# Computed distance to the site's neighbours, substitution energy and change in volume per atom for indium-doped crystals that contain silicon

Listed here are distance to the site's neighbours, substitution energy and change in volume per atom for 9 indium-doped crystals that contain silicon. The values were obtained from calculations with PET-OMat-S in UPET.

\begin{tabular}{lrrrrr}
\hline
crystal & crystal structure & defect & mean distance to neighbours (Å) & substitution energy (eV) & change in volume (\%) \\
\hline
MgGa2SiN4 & I-42m & In-doped, cell of 40 atoms & 2.1387 & 1.367 & 1.7 \\
SiGe3O8 & Cmmm & In-doped, cell of 48 atoms & 2.0884 & 5.407 & 3.8 \\
WSi2 & I4/mmm & In-doped, cell of 27 atoms & 2.7179 & 2.501 & 2.6 \\
CoSi & P2\_13 & In-doped, cell of 32 atoms & 2.6519 & 2.492 & 2.9 \\
Si3GeC2 & Cm & In-doped, cell of 24 atoms & 2.1889 & 2.076 & 3.4 \\
YFe2Si2 & I4/mmm & In-doped, cell of 25 atoms & 2.5330 & 2.714 & 3.4 \\
Si3Ge12Sn & Pm & In-doped, cell of 32 atoms & 2.6577 & 0.861 & 1.4 \\
Si14GePb & P-42m & In-doped, cell of 32 atoms & 2.5787 & 0.841 & 2.0 \\
SiGe & P-6m2 & In-doped, cell of 36 atoms & 2.5771 & 0.901 & 1.7 \\
\hline
\end{tabular}

Where the change in volume per atom is larger, the substitution energy is usually higher too. Not all crystals follow this pattern. For In-doped Si3GeC2, the change in volume per atom is 3.4 % and thus larger than the 2.6 % of In-doped WSi2, while the substitution energy of In-doped Si3GeC2 (2.076 eV) is lower than that of In-doped WSi2 (2.501 eV). In-doped SiGe3O8 shows the largest change in volume per atom of the table and In-doped Si3Ge12Sn the smallest.